This table covers 7 sheets that contain tungsten. It shows the band gap, electron affinity and ionisation energy of each. The values were computed with optB86b-vdW, using VASP 6.6.1. The geometry of each crystal was first relaxed with PBE+D3(BJ).

| crystal | form | band gap (eV) | electron affinity (eV) | ionisation energy (eV) |
|---|---|---|---|---|
| W2TeSe3 | 2 layers | 1.0 | 3.62 | 4.62 |
| WMoSe4 | 2 layers | 1.1 | 4.07 | 5.18 |
| WSeS | single layer | 1.8 | 3.71 | 5.50 |
| WMoS4 | 2 layers | 1.2 | 4.29 | 5.52 |
| W2SeS3 | 2 layers | 1.3 | 4.29 | 5.64 |
| WMo2S6 | single layer | 1.7 | 4.28 | 6.01 |
| ZnWO4 | 2 layers | 3.4 | 4.40 | 7.78 |

The ionisation energy mostly grows with the electron affinity. A few crystals may break this pattern. An exception: WMoS4 has an electron affinity of 4.29 eV, above the 4.28 eV of WMo2S6. Its ionisation energy, 5.52 eV, is lower than the 6.01 eV of WMo2S6.

Among the crystals here, 4 contain selenium. For these, the electron affinity averages 3.92 eV. For all others it averages 4.32 eV. The electron affinity ranges from 3.62 eV to 4.40 eV. The low end is W2TeSe3. The high end is ZnWO4.